For this exercise I calculated the volume per atom and formation energy of 9 crystals that contain selenium with rev-vdW-DF2, running VASP, and collected the results in the table below.

| crystal | structure | volume per atom (Å³) | formation energy (eV/atom) |
|---|---|---|---|
| ZnHgSe2 | C2/m | 22.12 | -0.23 |
| GaInSe2 | I4/mcm | 25.63 | -0.50 |
| TaNbMo2Se8 | Pmm2 | 21.25 | -0.75 |
| TiSe3 | P2_1/m | 21.34 | -0.86 |
| Sc4Te3Se3 | C2/m | 27.09 | -1.42 |
| Pb2SeO | P-4m2 | 23.99 | -0.44 |
| Al2TeSe | P6_3mc | 28.23 | -0.53 |
| GeSeS | P6_3mc | 21.38 | -0.21 |
| GaIn7TeSe7 | P3m1 | 29.91 | -0.45 |

I find no clear connection between formation energy and volume per atom among these crystals. No crystal in the table has a formation energy above that of GeSeS (-0.21 eV/atom) or below that of Sc4Te3Se3 (-1.42 eV/atom).